**Density and mean nearest-neighbour distance: results for crystals that contain silicon**

For 17 crystals that contain silicon, we calculated density and mean nearest-neighbour distance with PBE+U in Quantum ESPRESSO. The results are in the table. The column with mean atomic mass needs no calculation. The formula fixes it.

| crystal | structure | mean atomic mass (u) | density (g/cm³) | mean nearest-neighbour distance (Å) |
|---|---|---|---|---|
| HfSiO4 | Cmmm | 45.10 | 7.184 | 1.8635 |
| HfSiO4 | F-43m | 45.10 | 3.185 | 1.6853 |
| HfTiSiGeO8 | I-4m2 | 37.92 | 5.713 | 1.7612 |
| SnSiO4 | F-43m | 35.13 | 2.559 | 1.6713 |
| SnSiO4 | Cmmm | 35.13 | 5.713 | 1.8538 |
| HfTiSi2O8 | I-4m2 | 34.21 | 5.349 | 1.7120 |
| ZrSiO4 | F-43m | 30.55 | 2.136 | 1.6884 |
| ZrSiO4 | Cmmm | 30.55 | 4.814 | 1.8667 |
| SiGeO4 | Cmmm | 27.45 | 5.141 | 1.8233 |
| Sc2TiSiO7 | Cm | 25.26 | 3.330 | 1.7902 |
| Sc2Si2O7 | C2/m | 23.46 | 3.304 | 1.7230 |
| TiSiO4 | Cmmm | 23.32 | 4.123 | 1.8405 |
| TiSiO4 | F-43m | 23.32 | 1.837 | 1.6627 |
| TiSi2O6 | C222 | 22.23 | 2.299 | 1.6506 |
| Li4Ti2SiGeO10 | P-4m2 | 21.34 | 3.261 | 1.7937 |
| Si2N2O | Cmc2_1 | 20.04 | 2.731 | 1.6775 |
| Li2TiSiO5 | P4/nmm | 18.87 | 2.982 | 1.7602 |

A higher density tends to go with a larger mean nearest-neighbour distance. Compare HfTiSi2O8 and Li4Ti2SiGeO10. HfTiSi2O8 has a higher density (5.349 g/cm³, against 3.261 g/cm³ for Li4Ti2SiGeO10), but a smaller mean nearest-neighbour distance (1.7120 Å, against 1.7937 Å).